### Crystals of space group I4/mmm and their density and lattice parameter a

The density and lattice parameter a shown here for 14 crystals of space group I4/mmm were not measured but calculated, with mBEEF as implemented in VASP. The mean atomic mass required no calculation of the crystal and was obtained from the formula alone.

```
crystal   mean atomic mass (u)  density (g/cm³)  a (Å)
Ti2RuMo2                    78             8.62  3.096
Hf6Ta                      179            14.27  3.114
WSi2                        80            10.11  3.186
Ta3Mo2                     147            14.90  3.195
Ta3W2                      182            18.42  3.198
Ta3Nb2                     146            13.92  3.265
TaNb6                      105            10.01  3.266
InAu2                      170            14.94  3.682
Au2Sn                      171            14.60  3.770
Al3W                        66             7.47  3.795
NbAl3                       43             4.64  3.816
Sr2TiO4                     41             4.95  3.905
Ti3VC4                      30             5.18  4.270
Ti3MoC4                     36             5.96  4.303
```

The density and the mean atomic mass tended to rise together: where the density was higher, the mean atomic mass was usually higher as well. A comparison of Ta3Mo2 and Hf6Ta gave a contrary result: Ta3Mo2 had a higher density (14.90 g/cm³, against 14.27 g/cm³ for Hf6Ta), but its mean atomic mass was lower (147 u, against 179 u). Because the volume per atom of Hf6Ta (20.8 Å³) exceeded that of Ta3Mo2 (16.4 Å³), Hf6Ta had the lower density in spite of its heavier atoms. A further exception was Ti3VC4, which had a higher density than NbAl3 (5.18 g/cm³ against 4.64 g/cm³), yet its mean atomic mass of 30 u was lower than that of NbAl3, at 43 u. The density difference between NbAl3 and Ti3VC4 arose from the space per atom: the atoms of NbAl3 occupied 15.6 Å³ and those of Ti3VC4 9.7 Å³, which more than offset the greater mean atomic mass of NbAl3. For the rest of the table the mean density was 12.33 g/cm³, whereas for the 4 crystals that contain titanium it was 6.18 g/cm³.